**Maximum shift of a host atom and outward shift of the neighbours of point defects in crystals that contain silicon**

We consider 8 point defects in crystals that contain silicon. Their maximum shift of a host atom and outward shift of the neighbours were calculated with UPET 0.3.1 at the PET-OMat-S level and are listed below.

| crystal | crystal structure | defect | max. shift of a host atom (Å) | mean outward shift of neighbours (Å) |
|---|---|---|---|---|
| Si2Ge3C | P3m1 | C vacancy, cell of 23 atoms | 1.4 | -0.24 |
| Si2GeC | R3m | C vacancy (site 1 of 2), cell of 31 atoms | 0.9 | -0.21 |
| Si2Ge | C2/m | Ge vacancy (next to 2 Ge and 2 Si), cell of 23 atoms | 0.5 | -0.15 |
| Si5Ge3 | R3m | Si vacancy (site 5 of 5), cell of 31 atoms | 0.5 | -0.09 |
| SiSnC2 | P3m1 | Si vacancy (site 1 of 2), cell of 31 atoms | 0.4 | 0.24 |
| Si5GeSn2 | R3m | Si-on-Sn antisite (site 2 of 4), cell of 48 atoms | 0.2 | -0.18 |
| TiSi5C6 | P3m1 | C vacancy (site 5 of 6), cell of 47 atoms | 0.1 | 0.08 |
| Si4SnC5 | P3m1 | C vacancy (site 2 of 5), cell of 39 atoms | 0.1 | 0.05 |

The outward shift of the neighbours ranges from -0.24 Å for the C vacancy in Si2Ge3C to 0.24 Å for the Si vacancy in SiSnC2. A tendency can be seen in the table: a larger outward shift of the neighbours mostly comes with a smaller maximum shift of a host atom. Compare the Si vacancy in Si5Ge3 with the Si-on-Sn antisite in Si5GeSn2. The outward shift of the neighbours is larger for the Si vacancy in Si5Ge3 (-0.09 Å, against -0.18 Å), while the maximum shift of a host atom of the Si vacancy in Si5Ge3 is larger (0.5 Å, against 0.2 Å).